Listed below are 10 crystals with the Heusler structure with their lattice parameter a and minimum optical phonon frequency. All values were calculated with AM05, using SIESTA 5.4.2.

```
crystal  a (Å)  min. optical phonon at Γ (cm⁻¹)
Al2CoNi  5.698                              196
YInAu2   6.877                               76
AlRu2W   6.075                              152
YTlAu2   6.947                               82
Al2NiAg  6.039                              136
YCdAu2   6.834                               81
LiGa2Pd  6.101                              136
CsK2P    8.127                               67
Al2NiRh  5.867                              178
AlRu2Mo  6.061                              172
```

At the top of the range in minimum optical phonon frequency stands Al2CoNi, with 196 cm⁻¹. At the bottom stands CsK2P, with 67 cm⁻¹. A higher minimum optical phonon frequency tends to go with a smaller lattice parameter a, though not in every case. One exception: AlRu2W has a higher minimum optical phonon frequency than Al2NiAg, 152 cm⁻¹ against 136 cm⁻¹, but a larger lattice parameter a, 6.075 Å against 6.039 Å.